**Table of Debye temperature and longitudinal speed of sound for crystals of two elements**

This table holds 11 crystals of two elements. Each row gives the Debye temperature and longitudinal speed of sound, calculated with WC in SIESTA.

| crystal | elastic Debye temperature (K) | longitudinal speed of sound (km/s) |
|---|---|---|
| HgTe (rock salt) | 171.5 | 3.2 |
| CuSn4 (Ccce) | 184.0 | 3.4 |
| Zn2Ge (antifluorite) | 214.2 | 3.9 |
| Al2Au (antifluorite) | 291.7 | 4.6 |
| ZnO (zinc blende) | 379.0 | 5.9 |
| NiO (P4_2/mmc) | 414.8 | 6.4 |
| NbH2 (fluorite) | 596.6 | 6.7 |
| BAs (zinc blende) | 652.8 | 7.4 |
| MoSi2 (P6_222) | 690.1 | 8.2 |
| ZrC (rock salt) | 711.3 | 8.3 |
| NbC (rock salt) | 770.0 | 8.8 |

Sort the crystals by Debye temperature. They then stand in exactly the same order as when sorted by longitudinal speed of sound.